### Mean nearest-neighbour distance and minimum direct gap of films with (10-10) faces

The table lists the mean nearest-neighbour distance and minimum direct gap of 15 films with (10-10) faces, calculated with PBEsol in GPAW.

```
crystal,crystal structure,film,mean nearest-neighbour distance (Å),minimum direct gap (eV)
GaSb(10-10),–,"11 Å, Sb at the surface",2.6183,0.63
KSnAs(10-10),–,"7 Å, As at the surface",2.8440,0.64
ZnS(10-10),P6_3mc,4.4 Å,2.1776,0.75
Zn3TeS2(10-10),–,"10 Å, Te at the surface",2.3381,0.83
InP(10-10),wurtzite,14.4 Å,2.5124,0.93
Zn2TeO(10-10),–,"7 Å, O at the surface",2.1355,1.07
CuCl(10-10),wurtzite,6.4 Å,2.2238,1.34
CuI(10-10),wurtzite,14.5 Å,2.5474,1.44
MgZnSe2(10-10),P6_3mc,10.6 Å,2.4290,1.44
BP(10-10),wurtzite,8.3 Å,1.8995,1.64
Rb2LiRhCl6(10-10),P-3m1,6.0 Å,2.5381,1.67
CdSe(10-10),wurtzite,3.7 Å,2.5603,1.71
ZnTe(10-10),P6_3mc,3.7 Å,2.5531,1.96
GaF3(10-10),R-3c,7.2 Å,1.8445,3.58
LiBr(10-10),wurtzite,14.3 Å,2.4835,4.82
```

The largest minimum direct gap in the table is found for LiBr(10-10), with 4.82 eV. The smallest minimum direct gap is that of GaSb(10-10), with 0.63 eV. Within this table, the mean nearest-neighbour distance cannot be inferred from the minimum direct gap. The two show no clear trend. BP(10-10) and Rb2LiRhCl6(10-10) have nearly the same minimum direct gap (1.64 eV and 1.67 eV) but clearly different values of mean nearest-neighbour distance (1.8995 Å and 2.5381 Å).